## Results for crystals that contain lead: density, mean nearest-neighbour distance and band gap

The following 15 crystals that contain lead were calculated with LAK in VASP 6.6.1, and the table gives their density, mean nearest-neighbour distance and band gap. Mean atomic masses follow from the formula of each crystal and are not results of the calculations.

| crystal | density (g/cm³) | mean nearest-neighbour distance (Å) | mean atomic mass (u) | band gap (eV) |
|---|---|---|---|---|
| Pb2TeSe (P4/mmm) | 7.461 | 3.256 | 155 | 0.854 |
| Pb4TeSe2S (I4/mmm) | 7.404 | 3.093 | 143 | 0.904 |
| Ru4SiPb3 (R3) | 11.739 | 2.527 | 132 | 0.000 |
| Pb2O3 (P2_1/c) | 9.509 | 2.210 | 92 | 1.341 |
| TaPb2BiO6 (R-3) | 9.550 | 2.171 | 90 | 2.426 |
| Si3Ge5Pb2 (Imm2) | 5.458 | 2.508 | 86 | 0.000 |
| SrCa2PbO (P4/mmm) | 5.143 | 2.702 | 78 | 0.000 |
| AlPb2BiO6 (P4/mmm) | 9.276 | 2.117 | 75 | 0.000 |
| ZrSn2Pb3O9 (Pmm2) | 8.389 | 2.154 | 73 | 2.675 |
| Na2MgPb (P6_3/mmc) | 3.889 | 3.181 | 69 | 0.000 |
| PbZrO3 (Amm2) | 7.604 | 2.114 | 69 | 3.271 |
| SiPbC2 (R3m) | 7.356 | 1.983 | 65 | 0.881 |
| SrSn2PbO6 (P4/mmm) | 7.566 | 2.216 | 63 | 2.457 |
| PbTiO3 (P4mm) | 7.306 | 2.001 | 61 | 2.357 |
| HfAl2PbO6 (P4/mmm) | 8.670 | 1.989 | 54 | 2.701 |

In this table the mean nearest-neighbour distance is largest for Pb2TeSe and smallest for SiPbC2, with values of 3.256 Å and 1.983 Å. A larger mean nearest-neighbour distance mostly goes with a higher mean atomic mass in this set.

A counterexample is Na2MgPb against Pb2O3: its mean nearest-neighbour distance is larger (3.181 Å against 2.210 Å), but its mean atomic mass of 69 u is lower than the 92 u of Pb2O3. One more exception is given by SrSn2PbO6 and AlPb2BiO6. Although the mean nearest-neighbour distance of SrSn2PbO6 is larger (2.216 Å compared with 2.117 Å), the mean atomic mass of SrSn2PbO6 is lower (63 u compared with 75 u). A similar mean nearest-neighbour distance does not imply a similar mean atomic mass: Ru4SiPb3 and Si3Ge5Pb2 have mean nearest-neighbour distances of 2.527 Å and 2.508 Å, but mean atomic masses of 132 u and 86 u.